Calculated lattice parameter a and band gap for 12 crystals of space group Fd-3m that contain tin. Method: PBEsol. Code: unnamed code.

\begin{tabular}{lrr}
\hline
crystal & a (Å) & band gap (eV) \\
\hline
InSn & 9.40 & 0.0 \\
PbSnS2 & 11.64 & 0.0 \\
SnTe2 & 11.34 & 0.0 \\
SnSe2 & 10.83 & 0.2 \\
Sn3N4 & 9.04 & 0.5 \\
SnS2 & 10.36 & 1.1 \\
SnO2 & 8.84 & 1.6 \\
Sn2Sb2O7 & 10.52 & 2.0 \\
Sn2As2O7 & 10.23 & 2.3 \\
Sn2Bi2O7 & 10.62 & 2.6 \\
Lu2Sn2O7 & 10.29 & 2.7 \\
La2Sn2O7 & 10.70 & 2.8 \\
\hline
\end{tabular}

For lattice parameter a, PbSnS2 is at the top with 11.64 Å and SnO2 at the bottom with 8.84 Å. No clear link between lattice parameter a and band gap in this table. Sn2As2O7 10.23 Å, Sn2Sb2O7 10.52 Å, Sn2Bi2O7 10.62 Å. Going down the group, lattice parameter a increases each time.